Below are formation energy, volume per atom and lattice parameter c of 7 crystals of space group R-3c. All values were calculated in CP2K with LDA.

```
crystal  formation energy (eV/atom)  volume per atom (Å³)  c (Å)
ZrCdS3                       -1.188                  21.4  17.13
InBO3                        -2.300                  10.3  15.31
V2O3                         -2.643                   9.1  14.14
GaBO3                        -2.416                   8.5  14.06
Ga2O3                        -2.130                   9.6  13.36
LaGaO3                       -2.980                  11.5  13.20
YGaO3                        -3.001                  10.7  12.70
```

Where the lattice parameter c is larger, the formation energy is mostly higher as well. V2O3 is an exception: its lattice parameter c is larger than that of Ga2O3 (14.14 Å against 13.36 Å), yet its formation energy is lower (-2.643 eV/atom against -2.130 eV/atom).

The formation energy ranges from -3.001 eV/atom for YGaO3 to -1.188 eV/atom for ZrCdS3. Ga2O3 and LaGaO3 have nearly the same lattice parameter c (13.36 Å and 13.20 Å) but a clearly different formation energy (-2.130 eV/atom and -2.980 eV/atom). The 4 crystals that contain gallium have a mean formation energy of -2.632 eV/atom, the others one of -2.044 eV/atom.